### Data set: maximum atomic spin moment and band gap on the k-point mesh of crystals that contain cobalt

For 10 crystals that contain cobalt, we report the maximum atomic spin moment and band gap on the k-point mesh as obtained from calculations with PBE+U, run in VASP 6.6.1. Gaps under 0.1 eV are given as zero. The column with the mean atomic mass is taken from the formula of each crystal rather than from the calculations.

```
crystal     structure  mean atomic mass (u)  max. spin moment of an atom (μB)  gap on the k-point mesh (eV)
CsCoP3O9           P1                    31                               2.8                           3.3
LiVCo2O6         C2/m                    27                               0.0                           1.6
K2Co3O4          C2/c                    35                               2.6                           1.5
RbNa7Co2O6       C2/m                    29                               2.6                           1.3
Ba2SrCo2O6     I4/mmm                    52                               2.9                           0.9
Mg2CoBiO6        Cmcm                    41                               2.4                           0.2
Na2CoRe2O8        P-1                    47                               2.5                           0.2
EuCo9P4        I4/mcm                    58                               6.7                           0.0
EuZn12Co        Fm-3c                    71                               6.7                           0.0
EuCo12C6         R-3m                    49                               6.7                           0.0
```

Taken together, the 7 crystals in the table that contain oxygen reach a mean band gap on the k-point mesh of 1.3 eV, while the others average 0.0 eV. As a rule, though not without exceptions, the crystals whose mean atomic mass is higher are those whose band gap on the k-point mesh is smaller. One departure from this trend is Ba2SrCo2O6: its mean atomic mass of 52 u is higher than that of Mg2CoBiO6 (41 u), yet its band gap on the k-point mesh, 0.9 eV, is larger than the 0.2 eV of Mg2CoBiO6.